The substitution energy, change in volume per atom and distance to the site's neighbours of point defects in crystals that contain niobium

The table below gives the substitution energy, change in volume per atom and distance to the site's neighbours of 7 point defects in crystals that contain niobium, calculated with PBE in VASP 6.6.1.

```
crystal,crystal structure,defect,substitution energy (eV),change in volume (%),mean distance to neighbours (Å)
TaNb3N4,P-6m2,"W-doped, cell of 32 atoms",1.508,-0.43,2.207
TaNb2C3,P-3m1,"Pb-doped, cell of 24 atoms",7.743,3.56,2.370
Nb,bcc,"Sn-doped, cell of 32 atoms",-0.655,0.41,2.924
HfNbCN,R3m,"Mo-doped, cell of 28 atoms",1.447,-0.48,2.259
TaNbO5,Pm,"W-doped, cell of 28 atoms",2.346,-0.45,1.960
NbAlFe2,Heusler,"Mo-doped, cell of 32 atoms",0.879,-0.48,2.521
NbSi2,P6_422,"Ta-doped, cell of 27 atoms",0.248,-0.04,2.717
```

Compare substitution energy and distance to the site's neighbours and you find that the higher the substitution energy, the smaller the distance to the site's neighbours, in most but not all cases. The tendency does not hold everywhere. Take Pb-doped TaNb2C3 and W-doped TaNb3N4: Pb-doped TaNb2C3 has the higher substitution energy, 7.743 eV against 1.508 eV, but its distance to the site's neighbours of 2.370 Å is larger than the 2.207 Å of W-doped TaNb3N4. The mean substitution energy is 3.866 eV for the 3 crystals that contain tantalum and 0.480 eV for all the others.

Each defect is taken as neutral, and any atom added or removed is exchanged with the pure element.